### Table of calculated distance to the site's neighbours and change in volume per atom for indium-doped crystals

For 16 indium-doped crystals, the distance to the site's neighbours and change in volume per atom were calculated with PET-OMat-S. The calculations were performed with UPET 0.3.1, and the results are collected in the table.

```
crystal	crystal structure	defect	mean distance to neighbours (Å)	change in volume (%)
TaSi3C4	P3m1	In-doped, cell of 32 atoms	2.158	3.29
ZnMoO4	P2/c	In-doped, cell of 24 atoms	2.173	2.34
Li4TiO4	Cmcm	In-doped, cell of 36 atoms	2.080	3.01
LiSn2SbO6	R3	In-doped, cell of 30 atoms	2.237	-0.46
Al4CuPt	I422	In-doped, cell of 24 atoms	3.086	1.75
HfVO4	Cmmm	In-doped, cell of 24 atoms	2.167	0.43
K2CdSiSe4	I-4	In-doped, cell of 32 atoms	2.685	0.78
VMnB2O6	R-3	In-doped, cell of 40 atoms	2.167	1.76
Si5GeSn2	P-42m	In-doped, cell of 32 atoms	2.605	1.50
SnSiO4	P-42_1m	In-doped, cell of 24 atoms	2.128	0.95
CsCdF3	cubic perovskite	In-doped, cell of 40 atoms	2.134	-0.14
SiGe3Sn2N8	Cm	In-doped, cell of 28 atoms	2.190	2.95
SiC	zinc blende	In-doped, cell of 54 atoms	2.126	2.04
MgZn2Te3	Imm2	In-doped, cell of 30 atoms	2.869	2.09
Mg3Sb2	P-3m1	In-doped, −1.5% biaxial strain in the (0001) plane, cell of 45 atoms	3.132	0.61
Ge	diamond	In-doped, cell of 32 atoms	2.621	1.52
```

The largest change in volume per atom in the table is found for In-doped TaSi3C4, at 3.29 %, and the smallest for In-doped LiSn2SbO6, at -0.46 %. A systematic dependence of the change in volume per atom on the distance to the site's neighbours cannot be identified from these data. The distance to the site's neighbours of In-doped TaSi3C4 is 2.158 Å, close to the 2.167 Å of In-doped HfVO4, whereas the change in volume per atom is 3.29 % for In-doped TaSi3C4 and 0.43 % for In-doped HfVO4.